The values in this table are outward shift of the neighbours and maximum shift of a host atom for 12 point defects in crystals that contain phosphorus, calculated in VASP at the PBEsol level.

```
crystal,crystal structure,defect,mean outward shift of neighbours (Å),max. shift of a host atom (Å)
Ga3InB2P6,P3m1,"P vacancy (site 5 of 6), cell of 35 atoms",0.3,0.61
GaInP2,P3m1,"In-on-P antisite (next to 3 Ga and 1 In), cell of 36 atoms",0.2,0.20
GaIn2As2P,Imm2,"In-on-Ga antisite, cell of 30 atoms",0.1,0.15
Al4GaP5,Imm2,"Ga-on-P antisite (next to 4 Al), cell of 30 atoms",0.1,0.13
GaIn2P3,P3m1,"Ga-on-P antisite (next to 1 Ga and 3 In), cell of 24 atoms",0.1,0.13
Al4Sb3P,P-42m,"P-on-Al antisite, −1% biaxial strain in the (001) plane, cell of 32 atoms",0.1,0.22
Ga2PN,P3m1,"N vacancy (site 1 of 2), cell of 31 atoms",0.0,0.28
TiPN3,Amm2,"N vacancy (next to 2 P), cell of 29 atoms",0.0,0.28
Al6InP7,R3m,"Al vacancy (site 3 of 6), cell of 41 atoms",-0.1,0.13
CaZn2P2,C2/m,"P vacancy, +1.5% biaxial strain in the (10-10) plane, cell of 29 atoms",-0.1,0.30
AlGa3P4,Pmm2,"Al vacancy, cell of 31 atoms",-0.1,0.16
GaIn3As3P,Pmm2,"In vacancy (next to 4 As), cell of 31 atoms",-0.4,0.53
```

The outward shift of the neighbours does not say much about the maximum shift of a host atom here. The two do not follow any clear pattern.